The table gives mean nearest-neighbour distance and density of 12 crystals of space group R3m. These are calculated values, obtained with rVV10 in the unnamed code. Unlike the other columns, mean atomic mass is not a calculated value. It is set by the formula.

```
crystal      mean atomic mass (u)  mean nearest-neighbour distance (Å)  density (g/cm³)
AlGaSbN                        58                                 2.13            4.909
GaInAsN                        68                                 2.18            5.888
Si4Ge4Pb3C3                    76                                 2.27            6.273
TiS2                           37                                 2.46            3.161
TaSe2                         113                                 2.63            8.202
NbSe2                          84                                 2.64            6.087
Sc2TeS2                        56                                 2.66            3.902
Sc2GeTe2Se2                    82                                 2.78            5.021
TiZnSnTe4                     106                                 2.81            5.771
InSnPBr                        86                                 2.90            5.110
SnPbTeSe2                     122                                 2.91            6.705
Bi2TeSeS                      131                                 2.95            7.078
```

- The mean nearest-neighbour distance of Bi2TeSeS is the largest in the set (2.95 Å). The mean nearest-neighbour distance of AlGaSbN is the smallest (2.13 Å).
- The trend is positive. Crystals whose mean atomic mass is higher usually show a larger mean nearest-neighbour distance.
- Si4Ge4Pb3C3 and Sc2TeS2 do not fit. With 76 u against 56 u, Si4Ge4Pb3C3 has the higher mean atomic mass. Its mean nearest-neighbour distance, 2.27 Å, is nonetheless smaller than that of Sc2TeS2, 2.66 Å.
- Compare also TaSe2 with Sc2GeTe2Se2. The mean atomic mass is higher for TaSe2 (113 u) than for Sc2GeTe2Se2 (82 u). The mean nearest-neighbour distance does not follow. It is smaller for TaSe2 (2.63 Å) than for Sc2GeTe2Se2 (2.78 Å).